# Degree of spin polarisation near the Fermi level and net spin moment per atom across crystals that contain iron

We calculate the degree of spin polarisation near the Fermi level and net spin moment per atom of 6 crystals that contain iron with BEEF-vdW, running VASP, and collect the results in this table. We take the crystal structures from relaxations carried out with PBEsol. Unlike the other columns, the mean atomic mass follows from the formula rather than from the calculations.

```
crystal           mean atomic mass (u)  degree of spin polarisation (%)  net moment per atom (μB)
FeRu7 (Fm-3m)                    95.42                            17.33                      0.20
FeIr7 (Fm-3m)                   175.17                            19.95                      0.48
FeAu7 (Fm-3m)                   179.33                            66.00                      0.39
FeCu7 (Fm-3m)                    62.58                            69.23                      0.30
CrFeCoGe (F-43m)                 59.85                            97.73                      0.75
Fe2O3 (R-3c)                     31.94                            99.91                      0.40
```

A higher mean atomic mass generally goes with a lower degree of spin polarisation near the Fermi level in this table. FeAu7 breaks the pattern relative to FeRu7. Its mean atomic mass is higher (179.33 u against 95.42 u), while its degree of spin polarisation near the Fermi level is higher (66.00 % against 17.33 %). The degree of spin polarisation near the Fermi level ranges from 17.33 % for FeRu7 to 99.91 % for Fe2O3.